The minimum direct gaps shown here for 15 crystals of two elements were not measured but calculated, with HSE06 as implemented in VASP 6.6.1. These calculations were performed on structures relaxed in advance with PBEsol. Unlike the other columns, the mean atomic mass was derived from the formula of each crystal rather than calculated.

| crystal | structure | minimum direct gap (eV) | mean atomic mass (u) |
|---|---|---|---|
| BaF2 | Pnma | 9.2 | 58.4 |
| CaBr2 | Pnnm | 6.0 | 66.6 |
| Lu2O3 | R-3c | 5.9 | 79.6 |
| MgO | wurtzite | 5.1 | 20.2 |
| Li2O | Pn-3m | 4.8 | 10.0 |
| LiC | Immm | 4.6 | 9.5 |
| GeO2 | P6_3/mmc | 4.5 | 34.9 |
| CuCl | rock salt | 4.2 | 49.5 |
| SiC3 | P-4m2 | 2.8 | 16.0 |
| Si6Ge | R3m | 2.1 | 34.4 |
| WN2 | P-6m2 | 2.1 | 70.6 |
| SiGe | R-3m | 1.2 | 50.4 |
| OsSi | P2_13 | 1.2 | 109.2 |
| Si7Ge9 | Pm | 0.9 | 53.1 |
| Si3Ge13 | P3m1 | 0.8 | 64.3 |

For these crystals, the minimum direct gap was not a useful guide to the mean atomic mass, as the two showed no clear relation. The 6 crystals that contain silicon had a mean minimum direct gap of 1.5 eV, against 5.2 eV for the others.